In this section I turn to 9 crystals that contain aluminium. Their band gaps, as listed below, come from calculations with TPSS that I carried out in Quantum ESPRESSO. The crystal structures used here had previously been relaxed with PBE. The column of mean atomic masses stands apart from the others: its values follow from the composition alone.

| crystal | structure | mean atomic mass (u) | band gap (eV) |
|---|---|---|---|
| YAlO3 | P6_3/mmc | 33 | 3.726 |
| AlB5N6 | P3m1 | 14 | 3.278 |
| YAl5N6 | C2/m | 26 | 1.862 |
| YAl4N5 | Immm | 27 | 1.623 |
| YSc2Al2N5 | Immm | 30 | 0.650 |
| Sc5Al3N8 | Pm | 26 | 0.548 |
| TaAl | P4/mmm | 104 | 0.000 |
| TaAl | R-3m | 104 | 0.000 |
| AlNi3C | Pm-3m | 43 | 0.000 |

A larger band gap goes, in most cases, with a lower mean atomic mass. A counterexample: YAlO3 (band gap 3.726 eV, mean atomic mass 33 u) and Sc5Al3N8 (band gap 0.548 eV, mean atomic mass 26 u). The band gap of YAlO3 is larger, yet its mean atomic mass is higher.